## Calculated minimum direct gap and effective electron mass for crystals of 5 elements

We start from a table of 13 crystals of 5 elements. The columns give the minimum direct gap and effective electron mass, which were obtained from r2SCAN calculations run in VASP. The mean atomic mass needs no calculation of the electronic structure. The formula is enough to give it.

| crystal | structure | minimum direct gap (eV) | mean atomic mass (u) | electron mass (mₑ) |
|---|---|---|---|---|
| BaAlBO3F2 | P-62c | 7.364 | 32.64 | 0.456 |
| KBe2BBr2O3 | R32 | 5.506 | 30.64 | 0.428 |
| SrCaZrHfO6 | F-43m | 4.064 | 49.34 | 0.516 |
| Na2InH4IO4 | P4/nmm | 3.707 | 29.64 | 0.396 |
| SrCaGaSbO6 | I-4 | 2.561 | 41.52 | 0.331 |
| SiGeSn2Se4S4 | C2 | 2.263 | 65.19 | 0.374 |
| Mg2Cd2TeSeS2 | Amm2 | 1.640 | 68.02 | 0.197 |
| Cs3RbLi2In2I12 | R3m | 1.460 | 112.53 | 0.477 |
| ZrSi3GeSnN8 | R3m | 1.407 | 34.21 | 0.225 |
| Mg2ZnCd2HgTe6 | C2 | 1.355 | 108.75 | 0.122 |
| TiGeSn2Se4S4 | C2 | 1.345 | 66.84 | 0.894 |
| YSc8Ga2InN12 | C2/m | 0.916 | 36.29 | 0.308 |
| La2Sc2Ga2InN7 | Imm2 | 0.879 | 51.43 | 0.823 |

There is no obvious tendency linking minimum direct gap and effective electron mass among these crystals.